# Elemental crystals compared by volume per atom, density, Fermi velocity and density of states near the Fermi level

The table lists the volume per atom, density, Fermi velocity and density of states near the Fermi level of 7 elemental crystals, all calculated with r2SCAN+rVV10 in VASP 6.6.1.

<table>
<tr><th>crystal</th><th>volume per atom (Å³)</th><th>density (g/cm³)</th><th>mean Fermi velocity (×10⁵ m/s)</th><th>DOS within 0.2 eV of the Fermi level (states/eV per atom)</th></tr>
<tr><td>In (I4/mmm)</td><td>25.8</td><td>7.399</td><td>15.93</td><td>0.42</td></tr>
<tr><td>Au (bcc)</td><td>17.5</td><td>18.726</td><td>14.70</td><td>0.27</td></tr>
<tr><td>Ag (P6_3/mmc)</td><td>17.0</td><td>10.508</td><td>14.17</td><td>0.26</td></tr>
<tr><td>In (I4_1/amd)</td><td>26.8</td><td>7.106</td><td>13.56</td><td>0.52</td></tr>
<tr><td>Sn (I4_1/amd)</td><td>27.1</td><td>7.262</td><td>13.53</td><td>0.43</td></tr>
<tr><td>Ir (P6_3/mmc)</td><td>14.3</td><td>22.392</td><td>5.85</td><td>0.98</td></tr>
<tr><td>Ti (fcc)</td><td>17.2</td><td>4.615</td><td>3.52</td><td>1.55</td></tr>
</table>

We find the highest density of states near the Fermi level for Ti, at 1.55 states/eV per atom, and the lowest density of states near the Fermi level for Ag, at 0.26 states/eV per atom. The density of states near the Fermi level and the Fermi velocity mostly move in opposite directions in this table. In (I4/mmm) and Ag break the tendency. The density of states near the Fermi level is higher for In (I4/mmm) (0.42 states/eV per atom, against 0.26 states/eV per atom), while the Fermi velocity is higher for In (I4/mmm) (15.93 ×10⁵ m/s, against 14.17 ×10⁵ m/s).